## Crystals of space group R-3m: maximum zone-centre phonon frequency without LO shift, volume per atom and minimum optical phonon frequency

The table lists maximum zone-centre phonon frequency without LO shift, volume per atom and minimum optical phonon frequency for 13 crystals of space group R-3m. All values were calculated with PET-MAD-S 1.6 in UPET.

```
crystal     max. phonon at Γ, no LO shift (cm⁻¹)  volume per atom (Å³)  min. optical phonon at Γ (cm⁻¹)
Y2In5N7                                    578.9                  13.1                               54
BaSrCl2F2                                  247.3                  25.6                               40
YScGa2N4                                   673.6                  11.1                             −119
ZrCuH6                                    1379.7                   6.3                             −197
KNaI2                                      151.5                  38.3                               54
K4TaGaCl12                                 373.5                  27.7                              −46
AgHF2                                     1438.7                  13.8                              114
Zr5Al2C3                                   609.9                  16.6                               60
In4AuIr                                    152.3                  22.5                               43
HgPbS2                                     237.8                  23.8                               52
ZnPb3Te4                                   123.4                  31.9                              −37
Mo2P2O                                     625.0                  18.1                               81
HgGeTe2                                    149.3                  27.6                               14
```

- The volume per atom ranges from 6.3 Å³ for ZrCuH6 to 38.3 Å³ for KNaI2.
- In most cases, the crystal with the larger volume per atom has the lower maximum zone-centre phonon frequency without LO shift.
- K4TaGaCl12 and In4AuIr go against this tendency. K4TaGaCl12 has the larger volume per atom of the two (27.7 Å³ against 22.5 Å³). Yet its maximum zone-centre phonon frequency without LO shift is higher: 373.5 cm⁻¹ against 152.3 cm⁻¹.

In the table below, a phonon frequency with a minus sign is imaginary. The structure is then not stable in the form given.